Calculated gap between filled and empty levels and maximum atomic spin moment of 6 point defects in crystals that contain niobium. Method HSE06, program unnamed. Prior structure relaxation: PBE.

\begin{tabular}{lrrrr}
\hline
crystal & crystal structure & defect & gap between filled and empty levels (eV) & max. spin moment of an atom (μB) \\
\hline
K2TaNbO6 & P4/mmm & K vacancy, cell of 39 atoms & 0.000 & 0.06 \\
Na2TaNbO6 & R3 & Na vacancy (site 2 of 2), cell of 39 atoms & 0.000 & 0.07 \\
Li2TaNbO6 & R3 & Hg-doped, cell of 40 atoms & 0.287 & 0.12 \\
NbBiO4 & Pnna & Cl-doped, cell of 48 atoms & 0.799 & 0.22 \\
TaNb2BiO10 & Amm2 & Hf-doped, cell of 28 atoms & 0.681 & 0.23 \\
NbFeO4 & I-4m2 & Mn-doped, cell of 48 atoms & 2.577 & 4.01 \\
\hline
\end{tabular}

- Crystals with a larger maximum atomic spin moment mostly have a larger gap between filled and empty levels.
- Hf-doped TaNb2BiO10 and Cl-doped NbBiO4 go against this. Hf-doped TaNb2BiO10 has the larger maximum atomic spin moment (0.23 μB against 0.22 μB) but a smaller gap between filled and empty levels (0.681 eV against 0.799 eV).
- The largest maximum atomic spin moment belongs to Mn-doped NbFeO4 at 4.01 μB, the smallest maximum atomic spin moment to the K vacancy in K2TaNbO6 at 0.06 μB.